Values of mean nearest-neighbour distance and density of states near the Fermi level were computed with PBEsol in GPAW for 11 films with (0001) faces that contain germanium. They are listed below.

| crystal | crystal structure | film | mean nearest-neighbour distance (Å) | DOS within 0.2 eV of the Fermi level (states/eV per atom) |
|---|---|---|---|---|
| GePb(0001) | – | 12 Å, Ge at the surface | 3.0438 | 0.47 |
| Ge(0001) | P6_3/mmc | 12.4 Å | 2.8491 | 0.47 |
| TaGeAs(0001) | – | 9 Å, As at the surface | 2.6374 | 0.42 |
| TaAlGe(0001) | – | 9 Å, Al at the surface | 2.6359 | 0.63 |
| Ta5Ge6As4(0001) | – | 11 Å, As at the surface | 2.6356 | 0.32 |
| NbGe2(0001) | P6_222 | 9.0 Å | 2.6263 | 0.84 |
| TaGe2(0001) | P6_222 | 11.2 Å | 2.6048 | 0.71 |
| Ga2Pt2Ge(0001) | – | 10 Å, Ge at the surface | 2.5788 | 0.47 |
| Ta5Si4Ge6(0001) | – | 11 Å, Si at the surface | 2.5777 | 0.67 |
| VGe2(0001) | P6_222 | 10.9 Å | 2.5316 | 0.77 |
| Fe3Ge(0001) | P6_3/mmc | 4.2 Å | 2.4486 | 1.12 |

- The density of states near the Fermi level is highest for Fe3Ge(0001) (1.12 states/eV per atom) and lowest for Ta5Ge6As4(0001) (0.32 states/eV per atom).
- There is a tendency for the density of states near the Fermi level to be lower in crystals whose mean nearest-neighbour distance is larger.
- The trend is broken by GePb(0001) and Ta5Ge6As4(0001). With 3.0438 Å, GePb(0001) has a larger mean nearest-neighbour distance than Ta5Ge6As4(0001) with 2.6356 Å, but the density of states near the Fermi level of GePb(0001) (0.47 states/eV per atom) is higher than that of Ta5Ge6As4(0001) (0.32 states/eV per atom).
- NbGe2(0001) and Ta5Si4Ge6(0001) form another exception. Although NbGe2(0001) has a larger mean nearest-neighbour distance than Ta5Si4Ge6(0001) (2.6263 Å and 2.5777 Å), the density of states near the Fermi level of NbGe2(0001) (0.84 states/eV per atom) is higher than that of Ta5Si4Ge6(0001) (0.67 states/eV per atom).
- Although Ta5Ge6As4(0001) and NbGe2(0001) are close in mean nearest-neighbour distance, at 2.6356 Å and 2.6263 Å, their density of states near the Fermi level values of 0.32 states/eV per atom and 0.84 states/eV per atom are clearly different.